### Volume per atom, band gap and density of crystals of space group Pa-3

For 9 crystals of space group Pa-3, the volume per atom, band gap and density listed here come from calculations with LDA, carried out in GPAW.

```json
[
  {"crystal": "InAs", "volume per atom (Å³)": 24.7, "band gap (eV)": 0.000, "density (g/cm³)": 6.4},
  {"crystal": "GaAs", "volume per atom (Å³)": 20.4, "band gap (eV)": 0.000, "density (g/cm³)": 5.9},
  {"crystal": "PtAs2", "volume per atom (Å³)": 17.5, "band gap (eV)": 0.246, "density (g/cm³)": 10.9},
  {"crystal": "PtS2", "volume per atom (Å³)": 16.1, "band gap (eV)": 0.000, "density (g/cm³)": 8.9},
  {"crystal": "SiP2", "volume per atom (Å³)": 15.2, "band gap (eV)": 0.000, "density (g/cm³)": 3.3},
  {"crystal": "PtP2", "volume per atom (Å³)": 15.2, "band gap (eV)": 1.200, "density (g/cm³)": 9.4},
  {"crystal": "PdP2", "volume per atom (Å³)": 15.1, "band gap (eV)": 0.238, "density (g/cm³)": 6.2},
  {"crystal": "AlN", "volume per atom (Å³)": 9.8, "band gap (eV)": 2.420, "density (g/cm³)": 3.5},
  {"crystal": "PtN2", "volume per atom (Å³)": 8.9, "band gap (eV)": 1.815, "density (g/cm³)": 13.8}
]
```

Going down the group for one element while the rest stays fixed pushes the band gap downwards without interruption: PtN2 1.815 eV, PtP2 1.200 eV, PtAs2 0.246 eV. The band gap and the volume per atom tend to pull in opposite directions: where the band gap is larger, the volume per atom is usually smaller. The comparison between PtAs2 and SiP2 breaks the pattern. The band gap is 0.246 eV for PtAs2 and 0.000 eV for SiP2, but the volume per atom of PtAs2, 17.5 Å³, is larger than the 15.2 Å³ found for SiP2. Among the 3 entries that contain arsenic, the mean band gap is 0.082 eV, while for the others it is 0.946 eV. With LDA, volumes are usually a bit smaller than in measurements, so the resulting densities are slightly high.